The mean nearest-neighbour distance and minimum direct gap of crystals of space group P2_1/c

Calculations with r2SCAN in the unnamed plane-wave code supplied the mean nearest-neighbour distance and minimum direct gap for the 8 crystals of space group P2_1/c listed here. The column for mean atomic mass stands apart from the others, since it is obtained from the formula alone.

| crystal | mean nearest-neighbour distance (Å) | mean atomic mass (u) | minimum direct gap (eV) |
|---|---|---|---|
| RhAs2 | 2.4367 | 84 | 0.538 |
| HfO2 | 2.0737 | 70 | 4.667 |
| HfSnO4 | 2.0638 | 60 | 3.328 |
| SnO2 | 1.9790 | 50 | 1.210 |
| Ag2SO3 | 1.7938 | 49 | 2.567 |
| GeO2 | 1.7358 | 35 | 3.939 |
| SiO2 | 1.6076 | 20 | 6.455 |
| CO2 | 1.3651 | 15 | 7.080 |

Of all the entries, CO2 shows the largest minimum direct gap and RhAs2 the smallest: 7.080 eV against 0.538 eV. Where the mean atomic mass is higher, the minimum direct gap is generally smaller. The trend fails for HfO2 against Ag2SO3: HfO2 leads in mean atomic mass (70 u against 49 u), but its minimum direct gap is larger (4.667 eV against 2.567 eV). The sequence CO2 7.080 eV, SiO2 6.455 eV, GeO2 3.939 eV, SnO2 1.210 eV exchanges one element for the next one down its group, and the minimum direct gap decreases steadily along the way.